**Minimum direct gap, electron affinity and mean nearest-neighbour distance in a set of films that contain sulfur**

This section reports calculated values of the minimum direct gap, electron affinity and mean nearest-neighbour distance for 14 films that contain sulfur. All calculations were carried out in SIESTA at the WC level.

| crystal | crystal structure | film | minimum direct gap (eV) | electron affinity (eV) | mean nearest-neighbour distance (Å) |
|---|---|---|---|---|---|
| ZnS(10-10) | wurtzite | 9.8 Å | 2.55 | 3.430 | 2.2875 |
| CdS(110) | zinc blende | 16.5 Å | 1.52 | 4.411 | 2.5008 |
| KAuS(100) | Cmcm | 9.4 Å | 2.00 | 2.195 | 2.6065 |
| HgS(10-10) | wurtzite | 10.8 Å | 0.78 | 4.711 | 2.5041 |
| Ge4SnTe4S(11-20) | R3m | 4.2 Å | 0.78 | 3.880 | 2.7084 |
| Zn2TeS(11-20) | R3m | 4.0 Å | 2.93 | 2.892 | 2.3624 |
| SnPbSeS(11-20) | R3m | 6.3 Å | 0.72 | 3.935 | 2.6797 |
| CuInS2(110) | I-42d | 3.9 Å | 1.34 | 4.052 | 2.3101 |
| SnPbTeS(11-20) | R3m | 6.5 Å | 0.55 | 4.051 | 2.7613 |
| Mg2Zn2SeS3(11-20) | P3m1 | 3.9 Å | 3.10 | 3.096 | 2.3452 |
| SnS(110) | Pnma | 7.5 Å | 1.07 | 4.061 | 2.6452 |
| PbS(001) | rock salt | 12.0 Å | 1.17 | 3.292 | 2.7831 |
| CdZnS2(11-20) | R3m | 6.0 Å | 2.25 | 3.586 | 2.3489 |
| SnS2(110) | I-42d | 9.7 Å | 1.37 | 4.958 | 2.3849 |

The minimum direct gap and the mean nearest-neighbour distance show a broad tendency to run in opposite directions. Crystals with a larger minimum direct gap mostly have a smaller mean nearest-neighbour distance. The trend does not hold for all pairs. The minimum direct gap of KAuS(100) is larger than that of CuInS2(110) (2.00 eV against 1.34 eV), but its mean nearest-neighbour distance is larger (2.6065 Å against 2.3101 Å). Averaged over the 4 crystals that contain zinc, the minimum direct gap is 2.71 eV. The average for the other crystals is 1.13 eV. Of all crystals listed, Mg2Zn2SeS3(11-20) shows the largest minimum direct gap (3.10 eV). At the other end of the range stands SnPbTeS(11-20), with 0.55 eV.